Let's start with the table. It holds the Debye temperature, heat capacity at 300 K and mean nearest-neighbour distance of 10 crystals that contain titanium, all computed with PET-OMAD-S in UPET.

```
crystal   structure  elastic Debye temperature (K)  isobaric heat capacity at 300 K (J/(K·mol of atoms))  mean nearest-neighbour distance (Å)
LuTiH4       P4/mmm                          453.5                                                  9.98                                 1.96
TiZnIr2      P4/mmm                          305.2                                                 23.97                                 2.63
Ti3NbH8       Pm-3m                          241.9                                                  9.39                                 1.90
TiO2           C2/m                          596.1                                                 18.77                                 1.85
TiSi2C3       I-4m2                          700.5                                                 15.54                                 1.92
ScTi3Ru4      Im-3m                          444.0                                                 23.14                                 2.66
TiAl2B6        R-3m                         1063.0                                                 15.53                                 1.94
LuTi3N4       Pm-3m                          696.6                                                 19.34                                 2.16
TiH2         I4/mmm                          383.7                                                  9.38                                 1.89
Zr2TiB6        R-3m                          939.4                                                 16.10                                 2.01
```

If you scan the mean nearest-neighbour distance column, the top value belongs to ScTi3Ru4 with 2.66 Å and the bottom value to TiO2 with 1.85 Å. Roughly speaking, the crystals that have the larger mean nearest-neighbour distance are also the ones with the higher heat capacity at 300 K, though there are exceptions. Not every pair fits. For LuTiH4 the mean nearest-neighbour distance is 1.96 Å and for TiO2 it is 1.85 Å, so LuTiH4 is ahead there. Its heat capacity at 300 K, however, is lower: 9.98 J/(K·mol of atoms) for LuTiH4, 18.77 J/(K·mol of atoms) for TiO2.